### Calculated density and effective electron mass of crystals of space group P4/mmm that contain oxygen

Below are 8 crystals of space group P4/mmm that contain oxygen with their density and effective electron mass, as calculated in SIESTA 5.4.2 with vdW-DF-C09.

```
crystal     density (g/cm³)  electron mass (mₑ)
NaTi2BiO6              6.04               0.658
Sr2TiSnO6              5.68               0.642
Ba2ZrPbO6              7.22               0.274
SrHfSnPbO6             8.24               0.386
Ca2SO                  2.87               0.381
SrTiSnPbO6             7.16               0.447
Mg2HfTiO6              5.04               0.286
Ba2ZrSnO6              6.62               0.292
```

SrHfSnPbO6 comes out with the highest density, at 8.24 g/cm³, while Ca2SO has the lowest density, at 2.87 g/cm³. There is no clear pattern linking the effective electron mass to the density in this table. For Ba2ZrPbO6 and SrTiSnPbO6 the density is nearly the same (7.22 g/cm³ vs. 7.16 g/cm³), but the effective electron mass differs noticeably (0.274 mₑ vs. 0.447 mₑ). Crystals that contain lead (3 of them) have a mean density of 7.54 g/cm³, compared with 5.25 g/cm³ for the others.